The maximum zone-centre phonon frequency without LO shift, refractive index, minimum direct gap and density of crystals that contain indium

This table collects calculated values of maximum zone-centre phonon frequency without LO shift, refractive index, minimum direct gap and density for 9 crystals that contain indium. The calculations used PBEsol as implemented in VASP.

| crystal | max. phonon at Γ, no LO shift (cm⁻¹) | long-wavelength refractive index | minimum direct gap (eV) | density (g/cm³) |
|---|---|---|---|---|
| Zn2GaIn3O8 (R-3m) | 603 | 2.2 | 1.4 | 6.57 |
| YAlInN3 (P3m1) | 627 | 2.9 | 1.9 | 6.43 |
| ScGaIn2O6 (R3) | 617 | 2.2 | 2.5 | 6.25 |
| Sr2NbInO6 (Fm-3m) | 847 | 2.2 | 3.7 | 5.86 |
| In4SeS3 (Pm) | 307 | 3.4 | 1.3 | 5.55 |
| MgGaInO4 (R3m) | 646 | 2.0 | 2.2 | 5.54 |
| ScInN2 (Pmc2_1) | 598 | 2.6 | 2.2 | 5.27 |
| VInO4 (Cmcm) | 933 | 2.0 | 3.1 | 4.68 |
| YInH6O6 (P-6) | 3637 | 1.9 | 2.9 | 4.33 |

The maximum zone-centre phonon frequency without LO shift ranges from 307 cm⁻¹ for In4SeS3 to 3637 cm⁻¹ for YInH6O6. Crystals with a higher maximum zone-centre phonon frequency without LO shift tend to have a lower refractive index. The tendency does not hold for YAlInN3 and Zn2GaIn3O8. Although the maximum zone-centre phonon frequency without LO shift is higher for YAlInN3, at 627 cm⁻¹ compared with 603 cm⁻¹, its refractive index of 2.9 is higher than the 2.2 of Zn2GaIn3O8. With a maximum zone-centre phonon frequency without LO shift of 627 cm⁻¹, YAlInN3 is close to ScGaIn2O6 at 617 cm⁻¹. Its refractive index of 2.9, however, lies well apart from the 2.2 of ScGaIn2O6.